Results for crystals of four elements: formation energy and volume per atom

This table holds calculated formation energy and volume per atom for 15 crystals of four elements. The calculations used PBEsol and were run in the unnamed plane-wave code. The mean atomic mass column is derived from the formulas, not from the calculations. The calculations here do not establish that each crystal can be made. A few of them exist only on paper.

| crystal | structure | formation energy (eV/atom) | volume per atom (Å³) | mean atomic mass (u) |
|---|---|---|---|---|
| ZnCdSi2Bi4 | I-4 | 0.25 | 31.579 | 133.73 |
| Ta4Co6CuAg | Cm | -0.03 | 12.943 | 104.07 |
| Zn2CdCo6Si3 | Cmmm | -0.37 | 11.316 | 56.75 |
| NbW4Si7Ge3 | Cm | -0.35 | 14.013 | 82.85 |
| InGeSbSe4 | I-4m2 | -0.24 | 24.689 | 89.30 |
| Zn2Cd4Te5S | P1 | -0.42 | 30.130 | 104.20 |
| NiCu4Ag2Pt | P4/mmm | 0.05 | 12.984 | 90.46 |
| YSc3AlN5 | I4mm | -1.75 | 11.420 | 32.08 |
| Gd2MnCoPb2 | P-4m2 | -0.17 | 22.634 | 140.46 |
| VHgPb3P4 | P-43m | 0.21 | 26.664 | 110.78 |
| NbCo4Ni3Si4 | Pm | -0.49 | 11.223 | 51.42 |
| Ti4Ni3Si3Ge2 | C2 | -0.44 | 13.747 | 49.76 |
| ZrTiTa2W2 | Pmma | 0.15 | 17.587 | 144.78 |
| Al2Ga4Sb3N3 | Pm | -0.28 | 18.738 | 61.68 |
| AlGa2As2N | Pm | -0.30 | 18.025 | 55.05 |

The formation energy is highest for ZnCdSi2Bi4 (0.25 eV/atom) and lowest for YSc3AlN5 (-1.75 eV/atom). Crystals with a higher formation energy mostly have a higher mean atomic mass as well. Against this trend, Al2Ga4Sb3N3 has a mean atomic mass of 61.68 u, which is lower than the 104.20 u of Zn2Cd4Te5S, although its formation energy of -0.28 eV/atom is higher than the -0.42 eV/atom of Zn2Cd4Te5S. For the crystals that contain aluminium, 3 in all, the mean formation energy comes to -0.78 eV/atom, against -0.15 eV/atom for the remaining ones.